**Band gap and mean nearest-neighbour distance of single layers that contain oxygen**

The table below gives the band gap and mean nearest-neighbour distance for 10 single layers that contain oxygen. All numbers come from PBEsol calculations run in GPAW 26.7.0.

```
crystal    band gap (eV)  mean nearest-neighbour distance (Å)
Cd2AsPO6           1.320                                1.782
NbO2               0.000                                2.060
SrSn3O4            1.702                                2.195
NbSO               0.000                                2.203
CdPb5O6            2.306                                2.239
NbSeO              0.000                                2.247
SnPb3O4            2.483                                2.248
Sn2SO              1.440                                2.256
Sn3SeS2O3          1.728                                2.258
NbTeO              0.000                                2.324
```

Knowing the mean nearest-neighbour distance of a crystal in this table does not help much to guess its band gap.